## Crystals of space group R3 that contain oxygen and their calculated bulk modulus, effective electron mass and lattice parameter a

Calculations with the unnamed plane-wave code at the PBEsol level supply the bulk modulus, effective electron mass and lattice parameter a of the 12 crystals of space group R3 that contain oxygen assembled in the table.

```
crystal,bulk modulus (GPa),electron mass (mₑ),a (Å)
Mg2Zn3CdO6,126.3,0.203,5.736
AlGa2InO6,205.0,0.245,5.074
MgZnGeSnO6,155.8,0.250,5.150
Zn4Si3GeO12,238.5,0.303,4.894
LuGaO3,149.4,0.330,5.419
MgHf2ZnO6,161.2,0.412,5.311
Y3InO6,149.7,0.441,5.689
Mg2HfSiO6,162.0,0.578,5.058
Li7BiO6,83.5,0.725,5.624
LiTa2AgO6,134.7,0.926,5.343
PbSb2O6,55.8,1.045,5.622
Mg2TiSiO6,184.1,2.083,4.921
```

Taken together, the entries show the lattice parameter a falling as the bulk modulus grows in most cases, so that a higher bulk modulus mostly goes with a smaller lattice parameter a. One departure from the trend concerns Mg2Zn3CdO6 and PbSb2O6. Although the bulk modulus of Mg2Zn3CdO6 is higher, at 126.3 GPa compared with 55.8 GPa, its lattice parameter a is larger, 5.736 Å against 5.622 Å.